# Calculated band gap, density and formation energy across crystals of space group I4mm

SIESTA 5.4.2 was used to compute the band gap, density and formation energy of 7 crystals of space group I4mm with vdW-DF-C09. The table collects the results.

| crystal | band gap (eV) | density (g/cm³) | formation energy (eV/atom) |
|---|---|---|---|
| VMoO5 | 0.00 | 3.291 | -2.148 |
| YSc2Al2N5 | 0.38 | 4.525 | -1.883 |
| MgSn3O4 | 1.37 | 5.341 | -1.672 |
| YSc2In2N5 | 0.55 | 6.290 | -1.419 |
| GeSnO2 | 0.47 | 5.818 | -1.328 |
| VMoS5 | 0.00 | 2.452 | -0.323 |
| VMoSe5 | 0.00 | 3.624 | 0.123 |

As a rule, the density goes up with the band gap. It is a tendency, not a law. MgSn3O4 and YSc2In2N5 go against the trend. The band gap is 1.37 eV for MgSn3O4 and 0.55 eV for YSc2In2N5. But the density is 5.341 g/cm³ for MgSn3O4 and 6.290 g/cm³ for YSc2In2N5, so it is lower for MgSn3O4.